Table of elastic constant C12, density and elastic constant C44, crystals that contain silicon

Scope: 11 crystals that contain silicon. Quantities: elastic constant C12, density and elastic constant C44. All were calculated with PBE in the unnamed plane-wave code.

```
crystal             C12 (GPa)  density (g/cm³)  C44 (GPa)
SiSn7 (P3m1)            27.39              5.2      19.18
SiGe (zinc blende)      45.63              3.8      67.53
Ti2CoSi (F-43m)        117.39              5.6      58.44
ZnIn2SiO6 (P-6m2)      176.61              5.7      51.24
SiSnC2 (R3m)            79.88              5.3      97.99
CoPtSi4 (R-3m)         111.28              7.0      46.95
ZrHfSiGeO8 (I-4)       180.51              6.7      69.09
CaSiGe (R3m)            29.50              3.3      40.11
Hf3Si3N8 (P-6)         151.33              6.3      33.43
BaEuSi4 (P-3m1)         47.06              4.8      52.31
Li2CdSiTe4 (I-4)        17.73              4.4      15.54
```

The trend is positive. Crystals whose density is higher usually show a higher elastic constant C12. CoPtSi4 and ZnIn2SiO6 do not fit. With 7.0 g/cm³ against 5.7 g/cm³, CoPtSi4 has the higher density. Its elastic constant C12, 111.28 GPa, is nonetheless lower than that of ZnIn2SiO6, 176.61 GPa. CoPtSi4 has the highest density in the table, at 7.0 g/cm³. CaSiGe has the lowest, at 3.3 g/cm³.